# Crystals of space group Imm2 that contain copper: density of states near the Fermi level and formation energy

None of the numbers in this table were measured. They are the density of states near the Fermi level and formation energy of 7 crystals of space group Imm2 that contain copper, computed with PBE in CP2K. Unlike the other columns, the mean atomic mass requires no calculation of the crystal. The formula alone fixes it.

```
crystal    mean atomic mass (u)  DOS within 0.2 eV of the Fermi level (states/eV per atom)  formation energy (eV/atom)
KYCuO3                    39.92                                                      0.167                      -1.871
Ca2MgCuPd                 54.89                                                      0.541                      -0.394
VNiCu                     57.73                                                      0.732                      -0.071
TiAl2Cu                   41.34                                                      0.878                      -0.189
KScCuO3                   32.60                                                      0.177                      -1.753
AlNiCu                    49.74                                                      0.460                      -0.343
Cu2GeSe3                  72.77                                                      0.186                      -0.262
```

Crystals with a higher formation energy tend to have a higher density of states near the Fermi level as well. One exception is Cu2GeSe3. Its formation energy of -0.262 eV/atom is higher than the -0.394 eV/atom of Ca2MgCuPd, but its density of states near the Fermi level, at 0.186 states/eV per atom, is lower than that of Ca2MgCuPd, at 0.541 states/eV per atom.